## Point defects in crystals that contain magnesium: maximum atomic spin moment, change in volume per atom and maximum gap near the Fermi level

Below are 12 point defects in crystals that contain magnesium with their maximum atomic spin moment, change in volume per atom and maximum gap near the Fermi level, all computed with r2SCAN using VASP.

| crystal | crystal structure | defect | max. spin moment of an atom (μB) | change in volume (%) | max. gap near the Fermi level (eV) |
|---|---|---|---|---|---|
| SrMg2N2 | P4mm | 25% Cu | 0.36 | -1.9 | 0.340 |
| Mg2AlIN2 | I-4m2 | Co-doped, cell of 30 atoms | 2.49 | -0.4 | 1.552 |
| MgSe | R3m | P-doped, cell of 24 atoms | 0.31 | -0.2 | 2.631 |
| MgZnO2 | P-6m2 | 6.25% N | 0.37 | 0.2 | 0.949 |
| MgZn2CdO4 | Pm | 6.25% N | 0.51 | 0.3 | 0.997 |
| Cs2MgZnF6 | Fm-3m | Li-doped, cell of 40 atoms | 0.06 | 0.9 | 6.592 |
| MgS | wurtzite | 6.25% As | 0.33 | 1.3 | 2.444 |
| Mg2OsH6 | Fm-3m | Na-doped, cell of 72 atoms | 0.20 | 1.4 | 3.594 |
| Mg2ZnO3 | P-6m2 | Au-doped, cell of 48 atoms | 0.46 | 1.6 | 0.827 |
| Mg2SiGeO6 | R3 | Ga-doped, cell of 40 atoms | 0.08 | 2.1 | 5.191 |
| Mg2SiO4 | Cmc2_1 | Sb-doped, cell of 42 atoms | 0.25 | 5.2 | 2.393 |
| MgZnW2O8 | P2 | Cl-doped, cell of 24 atoms | 0.78 | 5.9 | 2.451 |

In this table, a larger maximum gap near the Fermi level usually comes with a smaller maximum atomic spin moment. The tendency fails for Co-doped Mg2AlIN2 compared with SrMg2N2 with 25% Cu. Its maximum gap near the Fermi level is larger (1.552 eV against 0.340 eV), but its maximum atomic spin moment is larger (2.49 μB against 0.36 μB).

A further exception is Cl-doped MgZnW2O8 compared with MgZnO2 with 6.25% N. The maximum gap near the Fermi level of Cl-doped MgZnW2O8 (2.451 eV) is larger than that of MgZnO2 with 6.25% N (0.949 eV), but its maximum atomic spin moment (0.78 μB) is larger than that of MgZnO2 with 6.25% N (0.37 μB). No crystal in the table exceeds Li-doped Cs2MgZnF6 in maximum gap near the Fermi level (6.592 eV), and none falls below SrMg2N2 with 25% Cu (0.340 eV).